# Table of mean nearest-neighbour distance and bulk modulus for crystals that contain indium

Here we report calculated mean nearest-neighbour distance and bulk modulus for 16 crystals that contain indium. All values come from PET-OMat-S calculations run in UPET 0.3.1.

| crystal | structure | mean nearest-neighbour distance (Å) | bulk modulus (GPa) |
|---|---|---|---|
| InBSbN | P3m1 | 1.91 | 80.71 |
| Sc3Al3In2N8 | C2/m | 2.12 | 191.66 |
| YSc2In2N5 | I4mm | 2.28 | 163.66 |
| Y5InN6 | C2/m | 2.42 | 149.48 |
| AlGa2In2As5 | Cm | 2.52 | 55.38 |
| Al3In3Co2CuAu | Pm | 2.53 | 95.54 |
| AlGa2In3As6 | C2 | 2.55 | 53.48 |
| Ga2InSbAs2 | P3m1 | 2.59 | 46.41 |
| Ga4In2Sb3As3 | P3m1 | 2.61 | 46.62 |
| In4BSb5 | Cm | 2.65 | 43.31 |
| Al2In3Sb3As2 | Imm2 | 2.69 | 46.10 |
| Ga2InAuSb4 | Pmm2 | 2.71 | 42.86 |
| In8Ge2Sb4SeS | Amm2 | 2.73 | 39.60 |
| InCu6Sn | Fm-3m | 2.73 | 105.05 |
| AlGaIn2Sb4 | Pm | 2.73 | 40.64 |
| GaIn3Br3 | Pm-3m | 3.00 | 30.20 |

On the whole, the bulk modulus falls as the mean nearest-neighbour distance rises. One departure concerns InCu6Sn and Ga2InSbAs2. With 2.73 Å, InCu6Sn has a larger mean nearest-neighbour distance than Ga2InSbAs2 with 2.59 Å, but its bulk modulus is higher: 105.05 GPa compared with 46.41 GPa. GaIn3Br3 has the largest mean nearest-neighbour distance in the table, at 3.00 Å, and InBSbN has the smallest mean nearest-neighbour distance, at 1.91 Å.

The calculations do not establish that every crystal in this set can be made. Some exist only on paper.